## Poisson's ratio and mean nearest-neighbour distance computed for crystals that contain lead

For 12 crystals that contain lead, Poisson's ratio and mean nearest-neighbour distance were computed at the SevenNet-l3i5 level with SevenNet, as listed below.

```json
[
  {"crystal": "YTaPb2S6", "structure": "C2/m", "Poisson's ratio": 0.360, "mean nearest-neighbour distance (Å)": 2.5726},
  {"crystal": "SrZr2PbO6", "structure": "Pmm2", "Poisson's ratio": 0.310, "mean nearest-neighbour distance (Å)": 2.1702},
  {"crystal": "ZrNb2Pb3O9", "structure": "Pm", "Poisson's ratio": 0.313, "mean nearest-neighbour distance (Å)": 2.1459},
  {"crystal": "Zn3PbS4", "structure": "Pm-3m", "Poisson's ratio": 0.318, "mean nearest-neighbour distance (Å)": 2.6951},
  {"crystal": "MgPbSeS", "structure": "R3m", "Poisson's ratio": 0.288, "mean nearest-neighbour distance (Å)": 2.7841},
  {"crystal": "Ge7Pb", "structure": "Pmm2", "Poisson's ratio": 0.335, "mean nearest-neighbour distance (Å)": 2.5305},
  {"crystal": "SnPbTe2", "structure": "P4/mmm", "Poisson's ratio": 0.261, "mean nearest-neighbour distance (Å)": 3.2441},
  {"crystal": "LaAuPb", "structure": "P6_3mc", "Poisson's ratio": 0.371, "mean nearest-neighbour distance (Å)": 3.0148},
  {"crystal": "Sr2HfPbO6", "structure": "Fm-3m", "Poisson's ratio": 0.285, "mean nearest-neighbour distance (Å)": 2.2489},
  {"crystal": "Mg3PbTe2Se2", "structure": "Pm", "Poisson's ratio": 0.411, "mean nearest-neighbour distance (Å)": 2.7205},
  {"crystal": "ZnPbPF", "structure": "P4/nmm", "Poisson's ratio": 0.409, "mean nearest-neighbour distance (Å)": 2.5238},
  {"crystal": "TiPbTeO2", "structure": "P4mm", "Poisson's ratio": 0.356, "mean nearest-neighbour distance (Å)": 2.2374}
]
```

No clear relation between mean nearest-neighbour distance and Poisson's ratio appears in this table. Of all entries, SnPbTe2 reaches the largest mean nearest-neighbour distance (3.2441 Å), while ZrNb2Pb3O9 has the smallest (2.1459 Å).

These results say nothing about whether each crystal can be made. Some exist only on paper so far.